Exercise: comparing effective hole mass, effective electron mass and volume per atom across crystals of four elements

Using PBEsol as implemented in VASP, the effective hole mass, effective electron mass and volume per atom were calculated for 11 crystals of four elements. The results are shown below.

```
crystal      structure  hole mass (mₑ)  electron mass (mₑ)  volume per atom (Å³)
CsGeBrCl2       P4/mmm            0.05               0.070                  29.9
Tl3AsSe2S           Cm            0.29               0.280                  27.1
YAlGa2N4         I-4m2            0.31               0.258                  10.7
Mg5HgTeSe5        P3m1            0.41               0.127                  27.8
LiBeAgS2         I-4m2            0.49               0.201                  14.9
Si3Ge2SnN8        C2/m            0.65               0.337                   9.6
LaBi2ClO4       P4/mmm            0.99               0.266                  17.4
Ba3HfTi2O9       P-3m1            1.12               0.606                  13.2
Mg2HfTiO6       P4/mmm            1.61               0.276                  12.1
Ta3NbAl4O16       Immm            1.64               0.864                  10.3
Mg2AlGa3O8          Cm            2.08               0.276                  10.1
```

The volume per atom ranges from 9.6 Å³ for Si3Ge2SnN8 up to 29.9 Å³ for CsGeBrCl2. On the whole, the volume per atom decreases as the effective hole mass increases. Check LaBi2ClO4 and YAlGa2N4 for yourself. LaBi2ClO4 has the larger effective hole mass (0.99 mₑ, against 0.31 mₑ for YAlGa2N4), yet its volume per atom (17.4 Å³) is larger than that of YAlGa2N4 (10.7 Å³). Comparing Mg2HfTiO6 with Si3Ge2SnN8 gives a further exception. With an effective hole mass of 1.61 mₑ, Mg2HfTiO6 lies above Si3Ge2SnN8 at 0.65 mₑ, so Mg2HfTiO6 has the larger effective hole mass. Even so, its volume per atom of 12.1 Å³ is larger than the 9.6 Å³ found for Si3Ge2SnN8. The 3 crystals that contain aluminium have a mean volume per atom of 10.4 Å³. The others have a mean of 19.0 Å³.

The calculations say nothing about whether each of these crystals can be made. Some of them exist only on paper so far.